For 14 crystals of space group R3m that contain selenium, I calculated the density and effective hole mass with r2SCAN+D3(BJ) in VASP, and the results are in the table below. Unlike the other columns, the mean atomic mass is simply worked out from the formula.

| crystal | density (g/cm³) | mean atomic mass (u) | hole mass (mₑ) |
|---|---|---|---|
| HgPbSe2 | 7.19 | 141.4 | 1.050 |
| Sb2TeSeS | 5.78 | 96.4 | 0.598 |
| ScSbTe2Se | 5.69 | 100.2 | 0.534 |
| InSbSe3 | 5.99 | 94.7 | 0.514 |
| Ga2SeS | 4.51 | 62.6 | 0.397 |
| InSbTe2Se | 6.30 | 114.2 | 0.358 |
| GaIn3Se2S2 | 4.97 | 79.5 | 0.342 |
| GaInSeS | 4.83 | 73.9 | 0.332 |
| HgSnSe2 | 6.57 | 119.3 | 0.327 |
| GaSe | 5.05 | 74.3 | 0.313 |
| BiSbTeSe2 | 6.87 | 123.3 | 0.305 |
| BiAsTeSe2 | 6.87 | 113.9 | 0.279 |
| Sb2Te2Se | 6.27 | 115.5 | 0.226 |
| ScAsTeSe2 | 5.43 | 81.1 | 0.173 |

The largest effective hole mass belongs to HgPbSe2 (1.050 mₑ), while ScAsTeSe2 has the smallest (0.173 mₑ). I can't see any clear relation between the density and the effective hole mass in this table.